Below are 17 crystals that contain iron with their longitudinal speed of sound, transverse speed of sound and volume per atom. The values come from PET-OMat-S calculations run in UPET. Calculations of this kind do not show whether all of these crystals can be made. Some of them exist only on paper.

```
crystal        structure  longitudinal speed of sound (km/s)  transverse speed of sound (km/s)  volume per atom (Å³)
MnFeB             P4/nbm                                6.67                             4.055                   8.9
FeNi4GeO8          F-43m                                6.63                             3.299                  10.4
MnFe2Co2            C2/m                                5.51                             3.192                  11.5
Mn2FeNi             P4mm                                5.01                             3.019                  11.1
Ga2FeNi5N2        I4/mmm                                5.90                             2.809                  10.8
LaZnFeO4             R3m                                5.79                             2.803                  14.1
FeNiIr2           P4/mmm                                5.01                             2.788                  13.0
MnFeNi3Ir3         P-4m2                                4.67                             2.781                  12.6
TaFeO4             I-4m2                                5.97                             2.743                  12.8
MnFeCo2Ni2Pt2       P4mm                                4.89                             2.659                  12.5
Mn4FeRh7Si4        P-43m                                5.75                             2.630                  13.1
TaFe3              Fm-3m                                4.90                             2.494                  12.9
Fe3NiSb7As            Pm                                4.40                             2.486                  20.1
MnFe4Co3Pt2           Pm                                4.99                             2.468                  12.7
Fe2Ni3Pd3             Pm                                4.95                             2.374                  12.9
FeNiAs4             R-3m                                4.91                             2.167                  16.2
K3Fe2Cl7          I4/mmm                                3.75                             2.027                  26.0
```

In most pairs of crystals, the one with the higher transverse speed of sound has the smaller volume per atom. Compare LaZnFeO4 with MnFe4Co3Pt2. With 2.803 km/s against 2.468 km/s, LaZnFeO4 has the higher transverse speed of sound. Its volume per atom, however, is larger, at 14.1 Å³ against 12.7 Å³.

FeNiIr2 and MnFeCo2Ni2Pt2 form a further exception. For FeNiIr2 the transverse speed of sound is 2.788 km/s and for MnFeCo2Ni2Pt2 it is 2.659 km/s, so FeNiIr2 has the higher transverse speed of sound. Even so, the volume per atom of FeNiIr2, 13.0 Å³, is larger than that of MnFeCo2Ni2Pt2, 12.5 Å³. The volume per atom ranges from 8.9 Å³ for MnFeB to 26.0 Å³ for K3Fe2Cl7. The transverse speed of sound of Fe3NiSb7As is 2.486 km/s, close to the 2.468 km/s of MnFe4Co3Pt2. The volume per atom, however, is 20.1 Å³ for Fe3NiSb7As and 12.7 Å³ for MnFe4Co3Pt2.